For 7 crystals that contain cadmium, band gaps were calculated with GLLB-SC, using GPAW 26.7.0. The structures used here are PBEsol relaxations. The mean atomic mass follows directly from the composition and was not calculated.

```
crystal,structure,mean atomic mass (u),band gap (eV)
ZnCd2Te2Se,P3m1,104.06,0.7
Al2CdTe4,I-4,96.68,2.9
CdSe,zinc blende,95.69,1.4
Mg4CdTe5,R3m,84.76,3.0
Ga2CdSe4,I-4,81.11,2.5
MgCdS2,R3m,50.21,3.6
Mg3CdF8,Pmmm,28.11,8.6
```

A smaller band gap is mostly found in crystals whose mean atomic mass is higher. An exception: Al2CdTe4 has a higher mean atomic mass than CdSe (96.68 u against 95.69 u), while its band gap is larger (2.9 eV against 1.4 eV). Mg3CdF8 has the largest band gap in the table, 8.6 eV, and ZnCd2Te2Se the smallest, 0.7 eV. 3 crystals here contain magnesium. Their band gap averages 5.1 eV, against 1.9 eV for the others.